The table below contains 14 crystals of space group R3m, together with their bulk modulus and volume per atom as calculated in VASP with PBEsol.

```
crystal      bulk modulus (GPa)  volume per atom (Å³)
Zn3CdO4                   129.9                12.830
GaB3SbP3                  120.3                15.016
GaBAs2                     91.8                17.990
In2CS                      75.4                20.599
AlGa4AsP4                  82.2                20.655
Al3Ga2As3P2                76.5                21.797
Mg2Zn3Se2S3                63.5                21.802
Ga5As4P                    72.3                22.137
Zn2TeSe                    56.5                25.154
CsKPt4Se6                  26.4                26.975
Al3InSb3As                 54.4                28.841
BiSb6As                    46.8                29.699
InCdAsTe                   47.3                31.090
SnTe                       46.9                31.113
```

The volume per atom ranges from 12.830 Å³ for Zn3CdO4 to 31.113 Å³ for SnTe. As a general tendency, the bulk modulus is lower where the volume per atom is larger. One exception concerns InCdAsTe and CsKPt4Se6. The volume per atom is larger for InCdAsTe (31.090 Å³) than for CsKPt4Se6 (26.975 Å³), while the bulk modulus of InCdAsTe, at 47.3 GPa, is higher than that of CsKPt4Se6, at 26.4 GPa.